This section treats 13 crystals that contain arsenic. The table gives their band gap and transverse speed of sound, each computed with r2SCAN+rVV10 in the unnamed code.

```json
[
  {"crystal": "Al3In3Bi3AsP2 (Cm)", "band gap (eV)": 0.000, "transverse speed of sound (km/s)": 2.171},
  {"crystal": "MgSiAsP (I2_12_12_1)", "band gap (eV)": 1.482, "transverse speed of sound (km/s)": 3.377},
  {"crystal": "GaInAs2 (R3m)", "band gap (eV)": 0.158, "transverse speed of sound (km/s)": 2.544},
  {"crystal": "GaInAs2 (P-4m2)", "band gap (eV)": 0.351, "transverse speed of sound (km/s)": 2.558},
  {"crystal": "In3As2P (P3m1)", "band gap (eV)": 0.374, "transverse speed of sound (km/s)": 2.383},
  {"crystal": "GaAlAs2 (P-4m2)", "band gap (eV)": 1.473, "transverse speed of sound (km/s)": 3.188},
  {"crystal": "MgSiAs2 (I-42d)", "band gap (eV)": 1.447, "transverse speed of sound (km/s)": 2.957},
  {"crystal": "Ca4As2O (I4/mmm)", "band gap (eV)": 1.541, "transverse speed of sound (km/s)": 3.685},
  {"crystal": "GaInAs2 (Amm2)", "band gap (eV)": 0.393, "transverse speed of sound (km/s)": 2.565},
  {"crystal": "RuAs2 (Pnnm)", "band gap (eV)": 0.573, "transverse speed of sound (km/s)": 3.830},
  {"crystal": "Al3In3Bi3As2P (Cm)", "band gap (eV)": 0.000, "transverse speed of sound (km/s)": 2.128},
  {"crystal": "Al3As2P (P3m1)", "band gap (eV)": 1.682, "transverse speed of sound (km/s)": 3.760},
  {"crystal": "AlInBiAs (R3m)", "band gap (eV)": 0.000, "transverse speed of sound (km/s)": 2.086}
]
```

The transverse speed of sound and the band gap largely move together: where the transverse speed of sound is higher, the band gap is usually larger too. One exception concerns RuAs2 and MgSiAsP: RuAs2 has the higher transverse speed of sound, 3.830 km/s compared with 3.377 km/s, but its band gap, 0.573 eV, is smaller than the 1.482 eV of MgSiAsP.